Calculations with PBE in the unnamed plane-wave code gave the shear modulus, formation energy and band gap shown below for 8 crystals of 5 elements.

\begin{tabular}{lrrrr}
\hline
crystal & structure & shear modulus (GPa) & formation energy (eV/atom) & band gap (eV) \\
\hline
AlIn5SbAs3P2 & P1 & 27 & -0.243 & 0.0 \\
Zn3Hg3TeSe3S2 & P31m & 18 & -0.398 & 0.0 \\
NaSc3HgSb2As2 & Cmm2 & 12 & -0.413 & 0.2 \\
Al3In3SbAs2P3 & P31m & 31 & -0.281 & 0.3 \\
Ba2Cd2BiAsF2 & P4mm & 20 & -1.796 & 0.5 \\
ZnCdGeSnO6 & R3 & 40 & -1.445 & 1.5 \\
Ba4ZrTiSn2O12 & I4/mmm & 92 & -2.682 & 1.9 \\
KLaZrSnO6 & I4/mmm & 83 & -2.646 & 3.7 \\
\hline
\end{tabular}

Sorting by band gap shows a tendency: a larger band gap is usually paired with a higher shear modulus. The tendency does not hold for NaSc3HgSb2As2 and AlIn5SbAs3P2. Although NaSc3HgSb2As2 has the larger band gap, 0.2 eV against 0.0 eV, its shear modulus of 12 GPa is lower than the 27 GPa of AlIn5SbAs3P2. The shear modulus is highest for Ba4ZrTiSn2O12, at 92 GPa, and lowest for NaSc3HgSb2As2, at 12 GPa. Averaged over the 3 crystals that contain tin, the shear modulus is 72 GPa. Over the remaining crystals it is 22 GPa.